Table of distance to the site's neighbours and change in volume per atom for point defects in crystals that contain silver

Each of the 13 point defects in crystals that contain silver in the table was calculated with r2SCAN in the unnamed plane-wave code, and the columns give the resulting distance to the site's neighbours and change in volume per atom.

```
crystal	crystal structure	defect	mean distance to neighbours (Å)	change in volume (%)
In4Ag3	Amm2	12.5% Cd	3.0845	-0.8
Cu5AgSn2	Pmm2	In-doped, cell of 32 atoms	2.9205	1.8
Cd2Ag3BiO6	C2/m	H-doped, cell of 36 atoms	2.2680	0.5
Ag2O3	Fdd2	25% In	2.2023	-0.6
CuAgHgGeTe4	I-4	In-doped, cell of 32 atoms	2.7917	1.0
Ag5Pb2O6	P-31m	Ga-doped, cell of 26 atoms	2.0337	-5.4
AgPtBi2	P-3m1	Sb-doped, cell of 36 atoms	2.8506	-0.5
Mg4Ag3Au	Im-3m	Cu-doped, cell of 32 atoms	2.7626	-1.3
Ag2GeTeS2	Imm2	25% Cd	2.6453	2.1
Ag5PS4Cl2	Amm2	Si-doped, cell of 48 atoms	2.1342	0.0
CuAgSn	I4/mmm	25% Au	2.8759	3.7
YMgAg	P-62m	Au-doped, cell of 27 atoms	3.0171	-0.4
GaAgO2	R-3m	25% Hg	2.2366	2.5
```

The data give no sign of a clear connection between distance to the site's neighbours and change in volume per atom. A mean change in volume per atom of 2.2 % holds for the 3 crystals that contain copper, and a mean of -0.4 % for all others. With 2.8506 Å and 2.8759 Å, the distance to the site's neighbours of Sb-doped AgPtBi2 and CuAgSn with 25% Au is almost equal. Their change in volume per atom differs clearly, -0.5 % for Sb-doped AgPtBi2 and 3.7 % for CuAgSn with 25% Au. Of all entries, CuAgSn with 25% Au has the largest change in volume per atom, 3.7 %, and Ga-doped Ag5Pb2O6 the smallest, -5.4 %.